# Results for crystals that contain oxygen: minimum direct gaps

We consider 15 crystals that contain oxygen. Their minimum direct gaps were computed in GPAW at the HSE06@PBE level and are listed below. Before these calculations, all structures were relaxed with LDA. The mean atomic mass is not a result of the calculations. It follows directly from the formula.

| crystal | structure | mean atomic mass (u) | minimum direct gap (eV) |
|---|---|---|---|
| WO3 | P4/nmm | 58 | 2.2 |
| CsBiO2 | P4mm | 93 | 2.9 |
| WO3 | P6/mmm | 58 | 3.0 |
| CaMgPt3O8 | R3m | 60 | 3.3 |
| Sr3Te2O9 | R-3c | 47 | 4.1 |
| Li3Zn2SbO6 | C2/m | 31 | 4.9 |
| BaZr2PbO6 | P4/mmm | 62 | 5.1 |
| Ta2Zn4O9 | P-3c1 | 51 | 5.1 |
| Sr3CaO8 | R-3 | 36 | 5.3 |
| Hf3SnO8 | P3m1 | 65 | 5.6 |
| BaSrHf2O6 | P4/mmm | 68 | 5.7 |
| HfO2 | P4_2/mnm | 70 | 5.9 |
| Zr3HfO8 | P-4m2 | 48 | 6.2 |
| Sr2HfSnO6 | I4/m | 57 | 6.4 |
| Li7TaO6 | R3 | 23 | 6.8 |

Here the mean atomic mass does not follow the minimum direct gap in any clear way. Of the crystals listed, 5 contain hafnium. Their mean minimum direct gap is 6.0 eV. The mean for the remainder is 4.3 eV.